# Computed effective electron mass and band gap of crystals of space group R3

Calculations with PBE in Quantum ESPRESSO supplied the effective electron mass and band gap of the 16 crystals of space group R3 shown in the table.

| crystal | electron mass (mₑ) | band gap (eV) |
|---|---|---|
| Ge3Sn3N8 | 0.12 | 0.473 |
| Cd2SiSnO6 | 0.19 | 0.739 |
| ScAl2Ga2In3O12 | 0.27 | 2.519 |
| Al3Ga4InO12 | 0.28 | 3.062 |
| Sc2Al3GaIn2O12 | 0.37 | 3.321 |
| Mg2SiGeO6 | 0.40 | 4.437 |
| Lu4Al3GaO12 | 0.42 | 3.870 |
| CsKGeH6O6 | 0.43 | 3.843 |
| CsKSnH6O6 | 0.45 | 3.442 |
| Y2ScInO6 | 0.49 | 3.713 |
| Ba3Mg2CdB3O9F3 | 0.54 | 3.542 |
| Li2TaNbS6 | 0.54 | 0.851 |
| Ag6MoSiO8 | 0.60 | 0.848 |
| CsNaPb2F6 | 0.75 | 3.772 |
| Ta2PbO6 | 1.17 | 3.080 |
| CrCuGe2O6 | 1.38 | 0.369 |

CrCuGe2O6 shows the largest effective electron mass in the table (1.38 mₑ), while Ge3Sn3N8 shows the smallest effective electron mass (0.12 mₑ). In these crystals, the effective electron mass and the band gap do not appear to be related in any clear way. A mean effective electron mass of 0.25 mₑ applies to the 3 crystals that contain tin, while the rest average 0.59 mₑ.